Calculations with r2SCAN+D4 in VASP provided the ionisation energy and minimum direct gap of 7 films that contain oxygen, which are summarized in the table below. Before these calculations, all structures were relaxed with PBE.

| crystal | crystal structure | film | ionisation energy (eV) | minimum direct gap (eV) |
|---|---|---|---|---|
| Mg3ZnO4(11-20) | P3m1 | 8.2 Å | 5.7 | 2.772 |
| Al2O3(0001) | R-3c | 8.7 Å | 6.9 | 5.542 |
| Li2SO4(001) | P2_1/c | 8.0 Å | 7.4 | 6.495 |
| LaCuSO(100) | P4/nmm | 8.0 Å | 4.1 | 2.087 |
| SiO2(001) | P4_12_12 | 10.7 Å | 8.5 | 4.248 |
| MgO(110) | zinc blende | 8.2 Å | 5.7 | 3.561 |
| CdO(110) | zinc blende | 14.6 Å | 5.9 | 0.552 |

The minimum direct gap ranges from 0.552 eV for CdO(110) to 6.495 eV for Li2SO4(001). When the crystals are compared pairwise, the one with the larger minimum direct gap mostly has the higher ionisation energy too. Not every pair follows the rule. For Mg3ZnO4(11-20) the minimum direct gap is 2.772 eV and for CdO(110) it is 0.552 eV, yet the ionisation energy of Mg3ZnO4(11-20) (5.7 eV) is lower than that of CdO(110) (5.9 eV).